## Films with (100) faces: ionisation energy, electron affinity and minimum direct gap

We calculated ionisation energy, electron affinity and minimum direct gap for 6 films with (100) faces with optB88-vdW, using CP2K, and put the results in the table below. The structures themselves were relaxed beforehand with PBE.

```
crystal           crystal structure                    film  ionisation energy (eV)  electron affinity (eV)  minimum direct gap (eV)
ZrHfO4(100)                   I-4m2                   6.0 Å                    6.71                    3.00                      4.0
SiGe4(100)                     C2/m        17.4 Å, H-capped                    4.24                    3.62                      0.9
Sr2ZnCdP2F2(100)                  –  8 Å, Cd at the surface                    3.73                    3.30                      0.4
Sr2MgZnP2F2(100)                  –  8 Å, Mg at the surface                    3.73                    3.01                      0.7
Cd4PbSe5(100)                  Imm2                   8.9 Å                    5.29                    4.07                      1.2
ZnAg2SiSe4(100)                 I-4                  12.0 Å                    5.79                    4.64                      1.3
```

There's a general trend here: the larger the minimum direct gap, the higher the ionisation energy, more or less.